Computed values of band gap and ionisation energy for films that contain titanium

Listed below are the calculated band gap and ionisation energy of 8 films that contain titanium. All values come from r2SCAN calculations carried out in VASP. The crystal structures had been relaxed with PBEsol before these calculations.

| crystal | crystal structure | film | band gap (eV) | ionisation energy (eV) |
|---|---|---|---|---|
| ZrTiS4(010) | P2_1/m | 5.5 Å | 0.654 | 6.348 |
| BaSrTiO4(100) | I4mm | 9.8 Å | 2.073 | 3.889 |
| TiVO4(100) | Cmmm | 6.4 Å | 0.564 | 6.156 |
| TiTl2F6(11-20) | P-3m1 | 8.8 Å | 3.906 | 8.008 |
| RbTiPBr2(11-20) | P-6m2 | 8.4 Å | 0.293 | 4.464 |
| TiO2(001) | P4_2/mnm | 7.4 Å | 1.927 | 5.947 |
| HfTiO4(010) | P2_1/m | 3.8 Å | 4.609 | 7.939 |
| Ti3Ta2O10(001) | – | 7 Å, Ta at the surface | 0.274 | 3.586 |

The highest ionisation energy in the table belongs to TiTl2F6(11-20), at 8.008 eV, and the lowest to Ti3Ta2O10(001), at 3.586 eV. In most cases, the crystals with a larger band gap are also those with a higher ionisation energy. The tendency does not hold for every pair. For BaSrTiO4(100), the band gap is larger than for TiVO4(100) (2.073 eV and 0.564 eV), but the ionisation energy is lower (3.889 eV and 6.156 eV).